We start with 7 point defects in crystals that contain barium. Their maximum shift of a host atom, gap between filled and empty levels and outward shift of the neighbours were calculated with PBEsol in GPAW 26.7.0, and the table shows the results.

| crystal | crystal structure | defect | max. shift of a host atom (Å) | gap between filled and empty levels (eV) | mean outward shift of neighbours (Å) |
|---|---|---|---|---|---|
| BaGa4Se7 | Pc | Se vacancy (site 4 of 7), cell of 23 atoms | 0.653 | 0.561 | -0.2 |
| Ba2ZrSnO6 | P4/mmm | O vacancy (next to 2 Sn), cell of 29 atoms | 0.205 | 0.660 | -0.1 |
| BaSrF4 | P4/mmm | Sr-on-Ba antisite, cell of 24 atoms | 0.088 | 6.351 | -0.1 |
| BaI2 | P-62m | Ba vacancy (site 2 of 2), cell of 26 atoms | 0.310 | 0.000 | 0.1 |
| BaSe | I4/mmm | Ba vacancy, −0.75% biaxial strain in the (001) plane, cell of 31 atoms | 0.138 | 0.000 | 0.1 |
| BaSrPI | R3m | Ba vacancy, cell of 27 atoms | 0.143 | 0.217 | 0.1 |
| BaSnF4 | – | Sn vacancy, sheet, cell of 23 atoms | 0.501 | 1.431 | 0.2 |

If you compare the gap between filled and empty levels with the maximum shift of a host atom crystal by crystal, no clear trend appears. The Se vacancy in BaGa4Se7 stands out with the largest maximum shift of a host atom in the table (0.653 Å), while the smallest maximum shift of a host atom belongs to the Sr-on-Ba antisite in BaSrF4 (0.088 Å).